The density of states near the Fermi level, distance to the site's neighbours and change in volume per atom of 13 point defects in crystals that contain tin, calculated at the PBE level with VASP 6.6.1, are listed in the table.

| crystal | crystal structure | defect | DOS within 0.4 eV of the Fermi level (states/eV per atom) | mean distance to neighbours (Å) | change in volume (%) |
|---|---|---|---|---|---|
| SiGe2Sn | R3m | 14.3% B | 0.124 | 2.19 | −3.29 |
| Si3Ge2Sn2C3 | P3m1 | P-doped, cell of 30 atoms | 0.194 | 1.86 | −2.80 |
| CuAg2Sn | Pmm2 | 12.5% As | 0.289 | 2.90 | −0.74 |
| Rb4Au7Sn2 | R-3m | Ba-doped, cell of 26 atoms | 0.300 | 3.91 | −0.54 |
| CdSnSb2 | R3m | Sc-doped, cell of 28 atoms | 0.274 | 2.91 | −0.48 |
| Si3GeSnC3 | Cm | 16.7% P | 0.141 | 1.87 | −0.14 |
| SnAs | rock salt | Ge-doped, cell of 32 atoms | 0.391 | 2.90 | −0.10 |
| Si5Ge3Sn2 | R3m | 6.67% Mn | 0.153 | 2.45 | 0.10 |
| Si5Ge3SnC3 | P3m1 | 6.67% Al | 0.136 | 1.97 | 0.19 |
| Ni2AgSn | Heusler | Cu-doped, cell of 32 atoms | 0.572 | 2.71 | 0.47 |
| Si5Ge2SnC4 | P3m1 | B-doped, cell of 36 atoms | 0.141 | 2.05 | 1.13 |
| Mg6CuSn | Amm2 | 8.33% In | 0.392 | 3.24 | 1.76 |
| Si3Sn | P-6m2 | Sb-doped, cell of 32 atoms | 0.142 | 2.65 | 1.83 |

A higher density of states near the Fermi level is generally accompanied by a larger distance to the site's neighbours, although the trend is not strict. One counterexample is found in P-doped Si3Ge2Sn2C3, whose density of states near the Fermi level is higher than that of SiGe2Sn with 14.3% B (0.194 states/eV per atom against 0.124 states/eV per atom) while its distance to the site's neighbours is smaller (1.86 Å against 2.19 Å). The mean density of states near the Fermi level is 0.147 states/eV per atom for the 7 members that contain silicon and 0.370 states/eV per atom for the remainder of the set. With 0.572 states/eV per atom, the density of states near the Fermi level of Cu-doped Ni2AgSn is the highest in the set. The lowest density of states near the Fermi level, 0.124 states/eV per atom, is calculated for SiGe2Sn with 14.3% B.